## Density, band gap and mean nearest-neighbour distance of crystals of three elements

These 12 crystals of three elements are listed with their density, band gap and mean nearest-neighbour distance, which we calculated with PBE+D3(BJ) in Quantum ESPRESSO 7.5.

\begin{tabular}{lrrrr}
\hline
crystal & structure & density (g/cm³) & band gap (eV) & mean nearest-neighbour distance (Å) \\
\hline
NaSbTe2 & P4/mmm & 5.69 & 0.00 & 3.0511 \\
RbCdBr3 & cubic perovskite & 4.36 & 0.78 & 2.9800 \\
Bi2TeSe2 & R-3m & 7.84 & 0.53 & 2.9469 \\
Ca3BiP & P-6m2 & 3.39 & 0.22 & 2.8630 \\
Ag2IBr & P4mm & 6.33 & 1.01 & 2.7997 \\
Cd2TeS & P-4m2 & 5.37 & 0.49 & 2.6326 \\
HgIF & P-4m2 & 7.18 & 0.56 & 2.5422 \\
Au4AsF & P-43m & 10.08 & 0.16 & 2.2391 \\
AlB5Sb6 & P-62m & 4.91 & 0.00 & 2.1865 \\
HgSnF6 & P4/mmm & 4.31 & 0.00 & 2.0525 \\
AlAuO2 & P4/mmm & 8.42 & 0.00 & 2.0171 \\
GaAlN2 & Pmn2\_1 & 4.71 & 2.88 & 1.9041 \\
\hline
\end{tabular}

Sorting by band gap does not put the mean nearest-neighbour distance in any recognisable order. NaSbTe2 has the largest mean nearest-neighbour distance in the table, 3.0511 Å, while GaAlN2 has the smallest, 1.9041 Å.